## Calculated bulk modulus, formation energy and Poisson's ratio of crystals of space group Cm

Here we summarize PET-MAD-S 1.6+D3(BJ) calculations in UPET 0.3.1 of the bulk modulus, formation energy and Poisson's ratio for 8 crystals of space group Cm. Only the mean atomic mass is not a calculated result. It is obtained from the chemical formula.

```
crystal      bulk modulus (GPa)  formation energy (eV/atom)  mean atomic mass (u)  Poisson's ratio
Sc4AlGa3N8               239.16                     −1.4248                 33.00             0.25
Sc2AlIn3N6               150.50                     −0.9512                 45.45             0.33
ScB7N8                   149.77                     −1.2451                 14.54             0.27
YGaIn2N4                 137.27                     −0.6221                 55.54             0.34
Zn2BeHg3Se6               55.67                     −0.5004                101.28             0.34
Hf2TiSnS8                 36.53                     −1.4799                 65.00             0.24
ZrSnSe3S                  32.77                     −1.0497                 79.82             0.26
Br2Cl3F3                  14.76                     −0.5371                 40.39             0.26
```

Crystals with a higher Poisson's ratio mostly have a higher formation energy as well, though the trend is not strict. Compare Sc2AlIn3N6 and Br2Cl3F3. The Poisson's ratio is higher for Sc2AlIn3N6 (0.33 against 0.26), but the formation energy of Sc2AlIn3N6 is lower (−0.9512 eV/atom against −0.5371 eV/atom), contrary to the trend.